Density of states near the Fermi level and substitution energy for silver-doped crystals

For 16 silver-doped crystals, VASP 6.6.1 calculations at the r2SCAN level give the density of states near the Fermi level and substitution energy shown below.

| crystal | crystal structure | defect | DOS within 0.4 eV of the Fermi level (states/eV per atom) | substitution energy (eV) |
|---|---|---|---|---|
| WSi2 | I4/mmm | Ag-doped, cell of 27 atoms | 0.278 | 3.1 |
| HfTiB4 | P6/mmm | Ag-doped, cell of 24 atoms | 0.153 | 6.7 |
| Al5Cu | P-3m1 | Ag-doped, cell of 24 atoms | 0.374 | 0.3 |
| TaPd3 | I4/mmm | Ag-doped, cell of 36 atoms | 0.377 | 1.2 |
| Al2Cu | I4/mcm | Ag-doped, cell of 24 atoms | 0.328 | 1.0 |
| Ba2CuHgO4 | P4/mmm | Ag-doped, cell of 32 atoms | 0.093 | 1.3 |
| CdCu2SnTe2Se2 | Fmm2 | Ag-doped, cell of 32 atoms | 0.122 | 0.1 |
| HfTiC | Cmmm | Ag-doped, cell of 24 atoms | 0.532 | 3.0 |
| PtMo3 | Pm-3n | Ag-doped, cell of 32 atoms | 0.939 | 2.0 |
| NiPdSi2 | Pmn2_1 | Ag-doped, cell of 32 atoms | 0.291 | 2.3 |
| NiCu | P4/mmm | Ag-doped, cell of 32 atoms | 1.335 | 0.5 |
| Y3Pt4 | R-3 | Ag-doped, cell of 28 atoms | 0.442 | 1.9 |
| Cu3Pd | Cu3Au type | Ag-doped, cell of 32 atoms | 0.305 | 0.6 |
| ThGaIr | P-62m | Ag-doped, cell of 27 atoms | 0.575 | 1.9 |
| Li | bcc | Ag-doped, cell of 54 atoms | 0.445 | -0.4 |
| ThAl8Pd4 | I4/mmm | Ag-doped, cell of 26 atoms | 0.306 | 1.8 |

Substitution energy ranges from -0.4 eV for Ag-doped Li to 6.7 eV for Ag-doped HfTiB4. Sorting by substitution energy leaves the density of states near the Fermi level without a clear pattern. The 6 crystals that contain copper have a mean substitution energy of 0.6 eV. The others average 2.4 eV.

Each defect is neutral, and its energy refers to exchange of atoms with the pure elements.